## Mean nearest-neighbour distance, formation energy and band gap in crystals of space group P3m1

Below are 6 crystals of space group P3m1. For each, the mean nearest-neighbour distance, formation energy and band gap are given. The values come from PBEsol calculations in VASP.

| crystal | mean nearest-neighbour distance (Å) | formation energy (eV/atom) | band gap (eV) |
|---|---|---|---|
| Zn8SeS7 | 2.33 | −0.7899 | 1.57 |
| ScAlAs2 | 2.50 | −0.5678 | 1.46 |
| Li4S3O | 2.19 | −1.0567 | 0.46 |
| HfSiGeC | 2.09 | −0.1065 | 0.00 |
| In6SbAs4P | 2.63 | −0.1565 | 0.00 |
| AlGaAsP3 | 2.37 | −0.1039 | 0.00 |

There is a negative tendency. Where the band gap is larger, the formation energy is mostly lower. An exception: Zn8SeS7 has a larger band gap than Li4S3O (1.57 eV against 0.46 eV). Its formation energy is higher all the same (−0.7899 eV/atom against −1.0567 eV/atom).